## Calculated band gap and formation energy of crystals of space group P3m1 that contain sulfur

Calculations with PBE, run in GPAW, supplied the band gap and formation energy of the 10 crystals of space group P3m1 that contain sulfur collected in the table below. One column stands apart: the mean atomic mass is read off the formula, not obtained from the calculations.

| crystal | mean atomic mass (u) | band gap (eV) | formation energy (eV/atom) |
|---|---|---|---|
| Zn5CdS6 | 53 | 1.516 | −0.7794 |
| MgZn3Se2S2 | 55 | 1.453 | −0.8766 |
| Zn5CdSe2S4 | 60 | 1.279 | −0.7428 |
| Zn5PbS6 | 61 | 0.705 | −0.7116 |
| CdPb2SeS2 | 112 | 0.668 | −0.5239 |
| Mg2Zn2TeS3 | 50 | 0.380 | −0.9169 |
| ZnCd2Te2S | 96 | 0.000 | −0.4374 |
| Cd6TeSe2S3 | 88 | 0.000 | −0.5925 |
| K2Pb2CS | 89 | 0.000 | 0.2253 |
| Ni2Pd2Te2SeS | 87 | 0.000 | −0.2115 |

There is a general trend linking the two properties. Crystals whose formation energy is higher mostly have a band gap that is smaller. Not every crystal follows suit. Although Zn5CdSe2S4 exceeds Mg2Zn2TeS3 in formation energy, with −0.7428 eV/atom against −0.9169 eV/atom, its band gap of 1.279 eV is larger than that of Mg2Zn2TeS3, which is 0.380 eV. The 4 crystals in the table that contain tellurium have a mean band gap of 0.095 eV, compared with 0.937 eV for the rest.